### Table of effective electron mass, band gap and volume per atom: crystals that contain arsenic

The table below lists the effective electron mass, band gap and volume per atom of 7 crystals that contain arsenic, as calculated with HSE06 in the unnamed plane-wave code.

\begin{tabular}{lrrrr}
\hline
crystal & structure & electron mass (mₑ) & band gap (eV) & volume per atom (Å³) \\
\hline
MgBeSi2As4 & I-4 & 0.36 & 1.78 & 21.12 \\
MgBeGe2As4 & I-4 & 0.21 & 1.27 & 22.16 \\
Al2AsP & P2\_1/m & 0.23 & 1.00 & 22.43 \\
Cd2Ge2AsP3 & C2 & 0.09 & 1.35 & 23.16 \\
Cd2Ge2As3P & C2 & 0.05 & 0.74 & 24.58 \\
MgBePb2As4 & I-4 & 0.04 & 0.38 & 25.96 \\
MgSiSbAs & P-4 & 0.48 & 1.52 & 26.46 \\
\hline
\end{tabular}

The effective electron mass ranges from 0.04 mₑ for MgBePb2As4 to 0.48 mₑ for MgSiSbAs. By and large, band gap and effective electron mass rise together in this table, with a larger band gap usually meaning a larger effective electron mass. An exception is Cd2Ge2AsP3: its band gap is larger than that of Al2AsP (1.35 eV against 1.00 eV), yet its effective electron mass is smaller (0.09 mₑ against 0.23 mₑ).